The values in this table were calculated, not taken from elsewhere: work function and density of states near the Fermi level for 9 films that contain carbon, from r2SCAN runs in VASP. The geometries came from an earlier relaxation with PBE.

```
crystal          crystal structure    film  work function (eV)  DOS within 0.2 eV of the Fermi level (states/eV per atom)
Y2C(11-20)                    R-3m   9.0 Å                 2.8                                                      0.926
TaNbCN(010)                     Cm   4.5 Å                 4.1                                                      0.646
Nb2MoCN2(11-20)              P-6m2   5.9 Å                 4.1                                                      0.608
Si2GeSnC2(100)               I-4m2   5.3 Å                 5.0                                                      0.430
Hf5NbC6(010)                  C2/m   4.9 Å                 3.5                                                      0.427
TiVC2(10-10)                  R-3m   3.5 Å                 3.8                                                      0.378
TiTa2C3(001)                  Immm  18.8 Å                 4.0                                                      0.305
TaSiC2(11-20)                  R3m   4.8 Å                 4.4                                                      0.253
GePb3C2(11-20)                P3m1   6.0 Å                 3.7                                                      0.187
```

I could not see any clear link between the density of states near the Fermi level and the work function in these results.